The lattice parameter c and volume per atom of crystals with the hcp structure

This table gives calculated lattice parameter c and volume per atom for 14 crystals with the hcp structure. The method is rSCAN, and the program is VASP.

```
crystal   c (Å)  volume per atom (Å³)
Mg       5.1561                  22.5
Ag       4.7885                  17.2
Al       4.6429                  16.1
Ti       4.6288                  17.2
Cu       4.1748                  11.5
Ni       4.0610                  10.5
Au       4.8657                  17.6
Ru       4.2546                  13.5
Zn       4.9822                  14.5
Bi       6.0178                  31.4
Pt       4.7603                  15.5
Zr       5.1425                  23.4
Pd       4.6118                  15.0
Pb       5.9065                  30.9
```

The volume per atom ranges from 10.5 Å³ for Ni to 31.4 Å³ for Bi. In general, the lattice parameter c is larger where the volume per atom is larger, though not in every case. Ti and Zn go against the tendency. With 17.2 Å³ against 14.5 Å³, the volume per atom of Ti is larger, while its lattice parameter c, 4.6288 Å, is smaller than that of Zn, 4.9822 Å.